Results for point defects in crystals that contain tellurium: defect formation energy and density of states near the Fermi level

The table lists 6 point defects in crystals that contain tellurium with their defect formation energy and density of states near the Fermi level. All values were calculated with optB88-vdW in CP2K.

| crystal | crystal structure | defect | defect formation energy (eV) | DOS within 0.4 eV of the Fermi level (states/eV per atom) |
|---|---|---|---|---|
| GeSb2Te4 | R-3m | Te-on-Ge antisite, cell of 28 atoms | 0.29 | 0.50 |
| HfSnTe4 | Imma | Te vacancy (next to 1 Hf and 2 Sn), cell of 23 atoms | 0.66 | 0.48 |
| Ge3Bi2Te6 | R3m | Ge vacancy (site 2 of 3), cell of 32 atoms | 0.93 | 0.24 |
| TaWTeS3 | P3m1 | W interstitial, cell of 25 atoms | 1.14 | 0.38 |
| NbWTeSe3 | P3m1 | W vacancy, cell of 23 atoms | 2.63 | 0.64 |
| Zr2HfNbTe8 | C2/m | Te-on-Zr antisite, cell of 24 atoms | 3.90 | 0.44 |

No clear link between the density of states near the Fermi level and the defect formation energy appears in these results. At the top of the range in defect formation energy is the Te-on-Zr antisite in Zr2HfNbTe8, with 3.90 eV. At the bottom is the Te-on-Ge antisite in GeSb2Te4, with 0.29 eV.

We consider neutral defects only. Their energies assume that atoms are exchanged with the pure elements.